The mean nearest-neighbour distance, Poisson's ratio and Debye temperature listed here for 8 crystals of space group P-6m2 that contain silicon are calculated values (r2SCAN, the unnamed code).

```
crystal  mean nearest-neighbour distance (Å)  Poisson's ratio  elastic Debye temperature (K)
SiC                                     1.77             0.17                         1109.6
Nb2SiC                                  2.37             0.34                          458.7
Mo2SiP                                  2.46             0.25                          575.3
SiSn                                    2.49             0.23                          333.2
W2SiGe                                  2.52             0.27                          406.5
BaAlSi                                  2.86             0.19                          351.9
SrCdSi                                  2.89             0.23                          282.9
SrMgSi                                  2.92             0.24                          330.8
```

In this table, a larger mean nearest-neighbour distance usually comes with a lower Debye temperature. An exception: Mo2SiP has a larger mean nearest-neighbour distance than Nb2SiC (2.46 Å against 2.37 Å), yet its Debye temperature is higher (575.3 K against 458.7 K).